### The elastic constant C12 and transverse speed of sound of crystals that contain aluminium, calculated

This table holds elastic constant C12 and transverse speed of sound of 21 crystals that contain aluminium, all worked out by calculation in UPET with PET-OMat-S.

```
crystal        structure  C12 (GPa)  transverse speed of sound (km/s)
TiNb3Al4Ru8         R-3m      147.9                              3.47
Al6CoPtRu4        P4/mmm      144.6                              3.35
Al2MoO6            P-31m      130.1                              5.79
TaAlCoCu            P4mm      120.3                              2.69
Al3Cu2Ru          P4/mmm      110.3                              3.37
Al3Rh         Cu3Au type      104.5                              3.10
AlGaInN3          P6_3mc       95.3                              3.96
Ba2TaAlO6         P4/mmm       94.8                              3.72
Ta3NbAl8            P3m1       80.5                              3.21
ThAl4C4             I4/m       80.2                              4.09
TiAlMoC            P-3m1       76.2                              4.52
YAl8Ru4           I4/mmm       75.8                              3.47
Al4PN3               R3m       68.1                              5.14
AlGa2B2P5            R3m       51.1                              4.28
ScAlGa2N4          P-4m2       49.5                              4.12
AlGaInP3          P6_3mc       47.0                              3.27
ScAl2        cubic Laves       38.0                              4.89
Al2InAs3            P3m1       36.9                              2.79
SrAl2        cubic Laves       22.2                              3.69
AlGa2SbAs2         I-4m2       21.4                              2.68
Gd3AlGe            Pm-3m       -2.4                              3.02
```

The lowest elastic constant C12 is that of Gd3AlGe, -2.4 GPa. The highest is that of TiNb3Al4Ru8, 147.9 GPa. There is no clear relation between the elastic constant C12 and the transverse speed of sound in this table. Among the crystals, the 4 that contain ruthenium average 119.7 GPa in elastic constant C12. The others average 65.5 GPa.

Some of these crystals exist only on paper. Calculations of this sort do not show whether they can all be made.